Computed Poisson's ratio, elastic constant C44, volume per atom and elastic constant C33 of crystals that contain oxygen

The table lists the Poisson's ratio, elastic constant C44, volume per atom and elastic constant C33 of 7 crystals that contain oxygen, calculated with SevenNet-l3i5 in SevenNet.

| crystal | Poisson's ratio | C44 (GPa) | volume per atom (Å³) | C33 (GPa) |
|---|---|---|---|---|
| TaPbNO2 (P4/mmm) | 0.28 | 89 | 13.585 | 398.59 |
| BaSn2PbO6 (P4/mmm) | 0.25 | 80 | 14.387 | 262.53 |
| Sr2AlBiO6 (P4/mmm) | 0.22 | 76 | 13.466 | 238.79 |
| Mg4Zn3O7 (R-3m) | 0.28 | 67 | 9.883 | 286.70 |
| In2CdSnO6 (P-6m2) | 0.39 | 40 | 14.261 | 113.09 |
| BaCaNb2O6 (P4/mmm) | 0.34 | 36 | 13.815 | 321.32 |
| La3TiO6 (P-62m) | 0.41 | 9 | 20.538 | 165.22 |

The largest and smallest values of elastic constant C44 are found for TaPbNO2 (89 GPa) and La3TiO6 (9 GPa) respectively. As a rule, the elastic constant C44 falls as the Poisson's ratio rises, although individual crystals deviate. One exception is TaPbNO2 compared with Sr2AlBiO6. Its Poisson's ratio of 0.28 exceeds the 0.22 of Sr2AlBiO6, while its elastic constant C44 of 89 GPa is higher than the 76 GPa of Sr2AlBiO6.